Each row holds one of 15 point defects in crystals that contain sulfur, with its outward shift of the neighbours and maximum shift of a host atom as calculated by MACE-MPA-0+D3(BJ) in MACE 0.3.16.

\begin{tabular}{lrrrr}
\hline
crystal & crystal structure & defect & mean outward shift of neighbours (Å) & max. shift of a host atom (Å) \\
\hline
ZrSnSeS3 & P3m1 & Zr-on-Sn antisite, cell of 24 atoms & -0.001 & 0.022 \\
In4Se3S & P3m1 & S-on-Se antisite (site 3 of 3), cell of 32 atoms & -0.047 & 0.047 \\
WMoSe2S2 & P-6m2 & Se vacancy, −1.5\% biaxial strain in the (0001) plane, cell of 23 atoms & -0.052 & 0.058 \\
Al2SeS & R3m & S-on-Se antisite, cell of 28 atoms & -0.052 & 0.060 \\
CdCu2SnS4 & I-42m & Cu vacancy, cell of 31 atoms & -0.088 & 0.122 \\
WMo3Te2Se3S3 & Pm & Se vacancy (site 3 of 3), cell of 23 atoms & 0.033 & 0.128 \\
BiSI & Pnma & Bi-on-S antisite, cell of 24 atoms & 0.136 & 0.198 \\
Mo2Se3S & P3m1 & Se-on-Mo antisite (next to 3 S and 3 Se), cell of 24 atoms & 0.098 & 0.200 \\
In6Se5S & Cm & Se vacancy (site 1 of 5), cell of 35 atoms & -0.366 & 0.423 \\
MgS & P6\_3mc & S vacancy (site 2 of 4), cell of 47 atoms & -0.323 & 0.442 \\
Sb4Te3S3 & P1 & S-on-Sb antisite (next to 2 S and 4 Te), cell of 40 atoms & 0.088 & 0.446 \\
Sn4Se3S5 & Cm & Se vacancy (site 2 of 2), cell of 23 atoms & 0.075 & 0.456 \\
TiSnSeS3 & P3m1 & Se vacancy, cell of 23 atoms & -0.057 & 0.571 \\
NbGaSe2S2 & Pm & S vacancy (2-fold site), cell of 23 atoms & 0.558 & 0.900 \\
LiAlS2 & R3m & Al vacancy, cell of 27 atoms & -0.018 & 2.040 \\
\hline
\end{tabular}

We see no clear link between the outward shift of the neighbours and the maximum shift of a host atom across this table. The maximum shift of a host atom ranges from 0.022 Å for the Zr-on-Sn antisite in ZrSnSeS3 to 2.040 Å for the Al vacancy in LiAlS2.